# Formation energies in crystals of space group Cm

The formation energies of 11 crystals of space group Cm follow. They were calculated with GPAW 26.7.0, using PBEsol. Unlike the other columns, the mean atomic mass follows from the formula.

```
crystal        formation energy (eV/atom)  mean atomic mass (u)
MgCd4O5                           -1.3193                    55
NbVN2                             -1.2953                    43
ZrHfMo2N4                         -1.1990                    65
TaWSi2Ge2                         -0.3130                    94
Ge3Sn2Te2Se2S                     -0.2407                    90
Hf2Ta3C5                          -0.2062                    96
FePd3B4                           -0.0982                    52
NiCu3Pt2                          -0.0896                   107
Ni3Ag2Sn2                          0.0057                    90
Si7Pb                              0.1784                    50
Si8Ge5C3                           0.3042                    39
```

No consistent relation between the formation energy and the mean atomic mass appears in this set.